**Computed band gap, volume per atom and density of crystals of space group R-3 that contain oxygen**

We calculated the band gap, volume per atom and density of 8 crystals of space group R-3 that contain oxygen with PBEsol, using CP2K, and the results are collected in the table.

| crystal | band gap (eV) | volume per atom (Å³) | density (g/cm³) |
|---|---|---|---|
| MgTiO3 | 3.611 | 10.408 | 3.8 |
| HfSn3O8 | 1.496 | 11.524 | 8.0 |
| GaInO3 | 1.411 | 11.391 | 6.8 |
| La2SnPbO6 | 2.399 | 16.383 | 7.1 |
| Ga2O3 | 2.368 | 10.353 | 6.0 |
| TaSn2BiO6 | 2.000 | 14.848 | 8.1 |
| TaNbAg2O6 | 1.252 | 11.997 | 8.1 |
| Na2ReMoO6 | 0.000 | 11.461 | 6.1 |

On the whole, crystals with a larger volume per atom also have a higher density, though the pattern is not without exceptions. The tendency does not always hold. For La2SnPbO6 the volume per atom is 16.383 Å³, for TaNbAg2O6 it is 11.997 Å³. The density of La2SnPbO6 is 7.1 g/cm³, which is lower than the 8.1 g/cm³ of TaNbAg2O6. We use the fact that density is the mean atomic mass over the volume per atom. Taking the mass in u and the volume in Å³, the density in g/cm³ is this ratio multiplied by 1.6605. The 3 crystals that contain tin have a mean volume per atom of 14.252 Å³, the others one of 11.122 Å³. Compare MgTiO3 with Ga2O3. The volume per atom is almost equal (10.408 Å³ against 10.353 Å³), while the density is 3.8 g/cm³ for the one and 6.0 g/cm³ for the other.

It is usual for PBEsol to give band gaps that are smaller than those measured.